Calculated volume per atom, density and formation energy for crystals that contain silver

We calculated volume per atom, density and formation energy for 11 crystals that contain silver. The runs used PET-OMat-S in UPET. Results are in the table. The mean atomic mass is not a calculated result. It follows from the formula.

\begin{tabular}{lrrrrr}
\hline
crystal & structure & volume per atom (Å³) & mean atomic mass (u) & density (g/cm³) & formation energy (eV/atom) \\
\hline
CsAgCl2 & P-3m1 & 30.79 & 77.9 & 4.20 & -1.26 \\
Ag2Au & C2/c & 17.83 & 137.6 & 12.82 & -0.06 \\
MgAl2AgAu2 & P-3m1 & 17.17 & 96.7 & 9.35 & -0.40 \\
TiAl2Ag & P-6m2 & 16.64 & 52.4 & 5.23 & -0.21 \\
Ag2Au3Pt5 & P1 & 16.62 & 178.2 & 17.80 & 0.02 \\
NiAg3 & Pnnm & 15.99 & 95.6 & 9.93 & 0.17 \\
Mn2ZnAg & P4/mmm & 15.12 & 70.8 & 7.77 & 0.18 \\
AlCuAgPt & Pmmm & 14.75 & 98.4 & 11.08 & -0.37 \\
Ni2Cu3Ag3 & P-6m2 & 14.71 & 79.0 & 8.91 & 0.27 \\
V3Ag & Cu3Au type & 14.50 & 65.2 & 7.47 & 0.36 \\
CoCu5Ag2 & P3m1 & 13.36 & 74.1 & 9.21 & 0.16 \\
\hline
\end{tabular}

CsAgCl2 has the largest volume per atom in the table, at 30.79 Å³. CoCu5Ag2 has the smallest, at 13.36 Å³. The trend is negative. Crystals whose formation energy is higher usually show a smaller volume per atom. Ag2Au3Pt5 and AlCuAgPt do not fit. With 0.02 eV/atom against -0.37 eV/atom, Ag2Au3Pt5 has the higher formation energy. Its volume per atom, 16.62 Å³, is nonetheless larger than that of AlCuAgPt, 14.75 Å³.